This table gives maximum shift of a host atom and outward shift of the neighbours for 11 point defects in crystals that contain oxygen, all values calculated with CHGNet 0.3.0 in the chgnet package.

```
crystal    crystal structure                                                                  defect  max. shift of a host atom (Å)  mean outward shift of neighbours (Å)
HfSi2GeO8                I-4                               O vacancy (3-fold site), cell of 23 atoms                            0.8                                 0.760
Zr3HfO8                 Amm2                              Zr vacancy (site 2 of 2), cell of 23 atoms                            0.6                                 0.387
ZnCdSnO4                Pmma                                            Sn vacancy, cell of 27 atoms                            0.7                                 0.293
MnO                     R-3m  Mn vacancy, +4.5% biaxial strain in the (0001) plane, cell of 31 atoms                            0.3                                 0.230
HfVO4                   Cmmm                                             V vacancy, cell of 23 atoms                            0.4                                 0.200
ScAl3O6                   R3                              Al vacancy (site 3 of 3), cell of 39 atoms                            0.4                                 0.186
ScTaSi2O8              I-4m2                                            Ta vacancy, cell of 47 atoms                            0.3                                 0.168
Mg3ZnO4                 C2/m                              Mg vacancy (site 2 of 2), cell of 31 atoms                            0.1                                 0.140
ZrHfO4                 P-4m2                              O vacancy (next to 2 Hf), cell of 23 atoms                            0.3                                 0.079
W3MoO12                 P4mm                               W vacancy (site 3 of 3), cell of 31 atoms                            0.3                                 0.050
Mg2Zn3O5                 R3m                       Mg-on-Zn antisite (site 1 of 3), cell of 30 atoms                            0.0                                -0.017
```

The largest outward shift of the neighbours, 0.760 Å, belongs to the O vacancy in HfSi2GeO8, the smallest, -0.017 Å, to the Mg-on-Zn antisite in Mg2Zn3O5. In most cases the outward shift of the neighbours is larger where the maximum shift of a host atom is larger. The Al vacancy in ScAl3O6 departs from this: its maximum shift of a host atom is larger than that of the Mn vacancy in MnO (0.4 Å against 0.3 Å), yet its outward shift of the neighbours is smaller (0.186 Å against 0.230 Å).